Minimum optical phonon frequency and lattice parameter a of crystals of space group Pm-3m that contain carbon

This table holds calculated minimum optical phonon frequency and lattice parameter a for 9 crystals of space group Pm-3m that contain carbon. The method was PET-OMAD-S, run in UPET 0.3.1.

```
crystal  min. optical phonon at Γ (cm⁻¹)  a (Å)
TaV3C4                            154.20  4.223
La3TlC                           -161.26  5.189
Y3TlC                              79.77  4.860
Sc3AlC                            183.02  4.467
Sc3TlC                            117.83  4.499
Y3AlC                             101.57  4.838
Lu3PbC                             84.90  4.736
CdNi3C                            132.97  3.807
HfTa3C4                           119.30  4.475
```

Crystals with a higher minimum optical phonon frequency tend to have a smaller lattice parameter a. The rule is not strict. Sc3AlC is an exception. Its minimum optical phonon frequency is higher than that of CdNi3C (183.02 cm⁻¹ against 132.97 cm⁻¹). Yet its lattice parameter a is larger: 4.467 Å against 3.807 Å. For the 3 crystals that contain thallium, the lattice parameter a averages 4.849 Å. For all the others it averages 4.424 Å. La3TlC has the largest lattice parameter a in the table, at 5.189 Å. CdNi3C has the smallest lattice parameter a, at 3.807 Å.

Read the minus signs with care. A negative entry here is an imaginary frequency, and it tells us that the structure is unstable as it stands.